The table lists the shear modulus, bulk modulus and mean nearest-neighbour distance of 7 crystals that contain silicon, calculated with LDA in SIESTA 5.4.2.

\begin{tabular}{lrrrr}
\hline
crystal & structure & shear modulus (GPa) & bulk modulus (GPa) & mean nearest-neighbour distance (Å) \\
\hline
SiC3 & P-4m2 & 272 & 295.3 & 1.68 \\
SnSiO4 & Cmmm & 124 & 247.6 & 1.83 \\
Si3N4 & P6\_3/m & 120 & 246.2 & 1.73 \\
SiC & R-3m & 166 & 204.9 & 1.75 \\
SiSnC2 & R3m & 122 & 171.1 & 1.95 \\
HfTaSi2 & P4/mmm & 63 & 155.9 & 2.57 \\
SiGe & wurtzite & 56 & 81.6 & 2.39 \\
\hline
\end{tabular}

The data show a tendency for the bulk modulus to be lower in crystals whose mean nearest-neighbour distance is larger. SnSiO4 and Si3N4 run counter to this trend. The mean nearest-neighbour distance is 1.83 Å for SnSiO4 and 1.73 Å for Si3N4, whereas the bulk modulus is 247.6 GPa and 246.2 GPa, so that the bulk modulus of SnSiO4 is higher despite its larger mean nearest-neighbour distance.